### Minimum optical phonon frequency and mean nearest-neighbour distance computed for crystals that contain oxygen

Calculations with PET-OMAD-S in UPET were carried out for 7 crystals that contain oxygen, and the resulting minimum optical phonon frequency and mean nearest-neighbour distance are tabulated below.

```
crystal          min. optical phonon at Γ (cm⁻¹)  mean nearest-neighbour distance (Å)
ZnCuW2O8 (P2)                               88.1                                 1.88
HfO2 (I4_1/amd)                            108.2                                 2.05
MgZnCdO3 (P3m1)                             58.6                                 2.00
NbAlO4 (C2/c)                              169.4                                 1.86
W2TeO9 (P-3m1)                             −30.9                                 1.90
TaSbO5 (Pm)                                 61.5                                 1.92
ScZnAlO4 (R3m)                             104.7                                 1.93
```

For these crystals, the minimum optical phonon frequency shows no clear dependence on the mean nearest-neighbour distance. The mean nearest-neighbour distance ranges from 1.86 Å for NbAlO4 to 2.05 Å for HfO2.

Imaginary phonon frequencies are listed as negative values. Where one occurs, the structure is not stable in the form given. It cannot be concluded from these calculations that all of the crystals can be made. Several exist only on paper.